The table holds calculated elastic constant C13, density and elastic constant C33 for 16 crystals that contain carbon. The method was PET-MAD-S 1.6, and the program was UPET 0.3.1.

```
crystal,structure,C13 (GPa),density (g/cm³),C33 (GPa)
VWCN,P3m1,266,11.2,437
Ta6CN2,P312,194,15.4,376
VWPC,R3m,177,9.6,397
SiGeC6,P-4m2,153,4.3,679
Zr2HfCN2,P3m1,128,9.0,366
Mo3Si5C8,P3m1,120,4.8,435
HfNb2C,P6_3/mmc,97,9.7,278
Si2GeSnC2,I-4m2,94,4.9,238
HfSi2C3,P3m1,88,6.2,396
Ti4InGeC2,P-6m2,76,5.9,215
Ta3NbC4,P4/mmm,73,12.7,594
ZrSi4C5,P3m1,66,3.8,456
Ca3MgC4N8,R-3m,51,2.3,215
Si4Ge5C,R3m,43,4.1,192
SiC,R-3m,40,3.1,497
Si5Sn6C,P3m1,38,4.7,133
```

The elastic constant C13 ranges from 38 GPa for Si5Sn6C to 266 GPa for VWCN. The density and the elastic constant C13 mostly rise together. A crystal with a higher density usually has a higher elastic constant C13.

The trend has exceptions. One is Ta3NbC4. Its density is 12.7 g/cm³, above the 4.3 g/cm³ of SiGeC6. But its elastic constant C13, 73 GPa, is lower than the 153 GPa of SiGeC6. 4 crystals in the table contain nitrogen. Their mean elastic constant C13 is 160 GPa. The other crystals have a mean elastic constant C13 of 89 GPa.